Calculated density of states near the Fermi level and formation energy for crystals of four elements

The table gives density of states near the Fermi level and formation energy for 8 crystals of four elements, calculated with rev-vdW-DF2 in VASP 6.6.1.

| crystal | structure | DOS within 0.2 eV of the Fermi level (states/eV per atom) | formation energy (eV/atom) |
|---|---|---|---|
| AlGa3Sb2N2 | Cm | 0.2 | −0.095 |
| TaSnTe3Se | P3m1 | 0.8 | −0.157 |
| Ni2SeSO | P-6m2 | 0.7 | −0.373 |
| VMoTe2Se2 | P-6m2 | 0.3 | −0.454 |
| NbWTe2S2 | Cm | 0.7 | −0.632 |
| TiSnSe2S2 | Cm | 0.2 | −0.804 |
| InGe2SbO5 | P3m1 | 0.3 | −1.051 |
| Ti2TeCl2O | Pmm2 | 0.6 | −1.616 |

In these data, density of states near the Fermi level does not follow formation energy in any clear way. The formation energy is highest for AlGa3Sb2N2 and lowest for Ti2TeCl2O.